The c-axis product of resistivity and mean free path and density of states near the Fermi level of crystals that contain tin

This table gives calculated c-axis product of resistivity and mean free path and density of states near the Fermi level for 8 crystals that contain tin. The method is PBE, and the program is VASP.

\begin{tabular}{lrrr}
\hline
crystal & structure & c-axis product of resistivity and mean free path (×10⁻¹⁶ Ω m²) & DOS within 0.2 eV of the Fermi level (states/eV per atom) \\
\hline
InNiAuSn & P3m1 & 15.22 & 0.5 \\
SnSb & I4mm & 61.44 & 0.4 \\
CuAuSn & I4/mmm & 14.98 & 0.3 \\
LaSnPb2 & P4/mmm & 10.79 & 0.7 \\
HfTiSnN3 & P3m1 & 1449.40 & 0.1 \\
SnAs & I4mm & 82.01 & 0.3 \\
SnP & I4mm & 61.48 & 0.3 \\
NiAuSnSb & P3m1 & 16.94 & 0.5 \\
\hline
\end{tabular}

The c-axis product of resistivity and mean free path ranges from 10.79 ×10⁻¹⁶ Ω m² for LaSnPb2 to 1449.40 ×10⁻¹⁶ Ω m² for HfTiSnN3. The density of states near the Fermi level and the c-axis product of resistivity and mean free path tend to move in opposite directions: a higher density of states near the Fermi level usually comes with a smaller c-axis product of resistivity and mean free path. SnSb and CuAuSn go against the tendency. With 0.4 states/eV per atom against 0.3 states/eV per atom, the density of states near the Fermi level of SnSb is higher, while its c-axis product of resistivity and mean free path, 61.44 ×10⁻¹⁶ Ω m², is larger than that of CuAuSn, 14.98 ×10⁻¹⁶ Ω m². The series SnP 61.48 ×10⁻¹⁶ Ω m², SnAs 82.01 ×10⁻¹⁶ Ω m², SnSb 61.44 ×10⁻¹⁶ Ω m² replaces one element by the next one down its group. The c-axis product of resistivity and mean free path does not change in one direction along it.

Calculations of this kind do not show whether all of these crystals can be made. Some of them exist only on paper.